Crystals with the Heusler structure: elastic constant C12, elastic constant C44 and density

For each of 9 crystals with the Heusler structure, the table shows the elastic constant C12, elastic constant C44 and density. These figures were computed with HSE06, using the unnamed plane-wave code.

| crystal | C12 (GPa) | C44 (GPa) | density (g/cm³) |
|---|---|---|---|
| Al2NiRh | 203.70 | 112 | 7.127 |
| Ta2IrW | 194.98 | 135 | 18.788 |
| Al2NiPt | 175.46 | 100 | 9.711 |
| Al2CuIr | 169.19 | 112 | 9.616 |
| FeCo2Ge | 149.28 | 137 | 8.749 |
| LiIr2Si | 135.69 | 128 | 14.668 |
| V2FeW | 134.63 | 101 | 10.986 |
| Al2NiAg | 122.82 | 74 | 6.572 |
| FeCo2Pb | 77.22 | 63 | 10.971 |

Between the elastic constant C44 and the density, this table shows no clear connection.